Table: maximum gap near the Fermi level and maximum shift of a host atom for point defects in crystals that contain tellurium

For 13 point defects in crystals that contain tellurium I calculated the maximum gap near the Fermi level and maximum shift of a host atom with PBE+D3(BJ), using GPAW, and the following table sets out the results.

| crystal | crystal structure | defect | max. gap near the Fermi level (eV) | max. shift of a host atom (Å) |
|---|---|---|---|---|
| GaTe | C2/m | Te vacancy (site 3 of 3), cell of 35 atoms | 0.560 | 0.703 |
| Al2TeSe | R3m | Al interstitial, cell of 29 atoms | 0.899 | 0.333 |
| Ga3InTe2Se2 | P3m1 | In interstitial, cell of 33 atoms | 0.374 | 0.282 |
| Bi3Te2Se | P3m1 | Bi vacancy (site 2 of 6), cell of 35 atoms | 0.232 | 0.272 |
| Ga2TeSe | P6_3mc | Ga interstitial, cell of 33 atoms | 0.252 | 0.224 |
| WMoTeSe3 | P3m1 | Se vacancy (site 6 of 6), cell of 35 atoms | 0.405 | 0.134 |
| W2TeS3 | Imm2 | S-on-W antisite (site 3 of 3), cell of 24 atoms | 0.313 | 0.097 |
| Ga6TeSe5 | Cm | Te-on-Se antisite (site 5 of 5), cell of 36 atoms | 0.680 | 0.081 |
| Mo4Te2Se3S3 | P3m1 | Te-on-Se antisite (site 1 of 3), cell of 36 atoms | 0.269 | 0.073 |
| WMo3Te2Se6 | P3m1 | Te vacancy (site 2 of 2), cell of 35 atoms | 0.264 | 0.058 |
| W3MoTe2Se6 | Pm | Te-on-Se antisite (site 4 of 6), cell of 24 atoms | 0.709 | 0.035 |
| Mo2TeSe2S | P3m1 | Se-on-Te antisite, cell of 24 atoms | 0.421 | 0.031 |
| WMoTe2S2 | P3m1 | W-on-Mo antisite, cell of 24 atoms | 0.434 | 0.009 |

At one end of the range in maximum gap near the Fermi level stands the Al interstitial in Al2TeSe with 0.899 eV, at the other the Bi vacancy in Bi3Te2Se with 0.232 eV. If there is a connection between maximum shift of a host atom and maximum gap near the Fermi level in these crystals, the table does not show it clearly.